For 10 films with (101) faces, the work function, mean nearest-neighbour distance and density of states near the Fermi level were calculated with r2SCAN using the unnamed plane-wave code, and the results are given in the table.

```
crystal        crystal structure                    film  work function (eV)  mean nearest-neighbour distance (Å)  DOS within 0.2 eV of the Fermi level (states/eV per atom)
Th4AgAu(101)                   –  9 Å, Au at the surface               3.250                                 3.06                                                        1.2
Th4ZnCu(101)                   –  9 Å, Zn at the surface               3.290                                 2.98                                                        1.3
Zr4AgAu(101)              P4/mmm                  12.5 Å               3.245                                 2.97                                                        0.8
Ti2Pd(101)                I4/mmm                   5.9 Å               3.487                                 2.68                                                        1.2
Ta3WMo2(101)              P4/mmm                   6.1 Å               3.850                                 2.65                                                        0.8
Hf3Si2(101)               P4/mbm                   4.8 Å               3.743                                 2.61                                                        0.8
ScCo2Sn3(101)                  –  8 Å, Sc at the surface               3.863                                 2.56                                                        0.7
V8Pt(101)                 I4/mmm                  11.4 Å               3.758                                 2.47                                                        1.0
Co2SiSn3(101)                  –  8 Å, Si at the surface               4.636                                 2.46                                                        0.7
NiRuSi4(101)              P4/mmm                   6.4 Å               5.132                                 2.30                                                        0.4
```

Values of the density of states near the Fermi level range from 0.4 states/eV per atom for NiRuSi4(101) to 1.3 states/eV per atom for Th4ZnCu(101). A broad positive relation between density of states near the Fermi level and mean nearest-neighbour distance is seen: the crystals with a higher density of states near the Fermi level mostly show a larger mean nearest-neighbour distance. An exception to this tendency is provided by V8Pt(101) and Zr4AgAu(101): V8Pt(101) has the higher density of states near the Fermi level of the two (1.0 states/eV per atom against 0.8 states/eV per atom), yet its mean nearest-neighbour distance (2.47 Å) is smaller than that of Zr4AgAu(101) (2.97 Å). When the table is divided into the 3 crystals that contain silicon and the others, mean densities of states near the Fermi level of 0.6 states/eV per atom and 1.0 states/eV per atom are found, respectively.